**Calculated lattice parameter b, formation energy, lattice parameter a and band gap for crystals of space group Imma**

Using VASP 6.6.1 with rev-vdW-DF2, the lattice parameter b, formation energy, lattice parameter a and band gap were calculated for 8 crystals of space group Imma. The table shows the results.

```json
[
  {"crystal": "GeSnO2", "b (Å)": 5.2710, "formation energy (eV/atom)": -1.337, "a (Å)": 5.247, "band gap (eV)": 0.623},
  {"crystal": "SnPb3O4", "b (Å)": 5.6345, "formation energy (eV/atom)": -1.301, "a (Å)": 5.618, "band gap (eV)": 0.872},
  {"crystal": "CuSnO2", "b (Å)": 5.4573, "formation energy (eV/atom)": -0.951, "a (Å)": 5.360, "band gap (eV)": 0.000},
  {"crystal": "MgSnO2", "b (Å)": 5.5747, "formation energy (eV/atom)": -1.944, "a (Å)": 5.520, "band gap (eV)": 1.797},
  {"crystal": "ZnSnSe2", "b (Å)": 7.2406, "formation energy (eV/atom)": -0.232, "a (Å)": 7.193, "band gap (eV)": 0.000},
  {"crystal": "ZnSnS2", "b (Å)": 6.8895, "formation energy (eV/atom)": -0.393, "a (Å)": 6.873, "band gap (eV)": 0.000},
  {"crystal": "CdSnO2", "b (Å)": 5.8426, "formation energy (eV/atom)": -1.144, "a (Å)": 5.555, "band gap (eV)": 0.557},
  {"crystal": "ZnSnO2", "b (Å)": 5.5703, "formation energy (eV/atom)": -1.291, "a (Å)": 5.488, "band gap (eV)": 1.448}
]
```

A larger band gap mostly goes with a lower formation energy in this table. Compare ZnSnO2 with GeSnO2. The band gap of ZnSnO2 is larger (1.448 eV against 0.623 eV), while its formation energy is higher (-1.291 eV/atom against -1.337 eV/atom).